Using rSCAN in VASP, electron affinity, band gap and ionisation energy were calculated for 10 single layers, and the table gives the results. All structures come from an earlier relaxation with r2SCAN, a different method.

\begin{tabular}{lrrr}
\hline
crystal & electron affinity (eV) & band gap (eV) & ionisation energy (eV) \\
\hline
ScTeCl & 5.0 & 2.3 & 7.279 \\
Bi2Sb4Se9 & 5.0 & 0.8 & 5.779 \\
ZrSn2Se5S & 5.7 & 0.7 & 6.374 \\
SbBrO & 5.1 & 2.0 & 7.090 \\
BiSbBr2O2 & 5.0 & 2.1 & 7.057 \\
GaIn5Te6 & 3.9 & 1.7 & 5.633 \\
BiTeCl & 4.2 & 2.1 & 6.340 \\
ZnSiCl6 & 3.6 & 4.4 & 7.947 \\
ZrSn2S6 & 5.7 & 1.3 & 7.045 \\
Bi2Sb4Te9 & 4.4 & 0.9 & 5.319 \\
\hline
\end{tabular}

In most cases, the band gap is larger where the ionisation energy is higher. Against the trend, the band gap of ZrSn2Se5S (0.7 eV) is smaller than that of GaIn5Te6 (1.7 eV), even though the ionisation energy of ZrSn2Se5S is higher, 6.374 eV against 5.633 eV. Likewise, ZrSn2S6 has a higher ionisation energy than BiTeCl (7.045 eV vs. 6.340 eV), and still the band gap of ZrSn2S6, 1.3 eV, is smaller than that of BiTeCl, 2.1 eV. Looking at the ionisation energy alone, the range runs from 5.319 eV for Bi2Sb4Te9 to 7.947 eV for ZnSiCl6. A mean ionisation energy of 7.189 eV belongs to the 3 crystals that contain chlorine. For the remaining crystals it is 6.328 eV.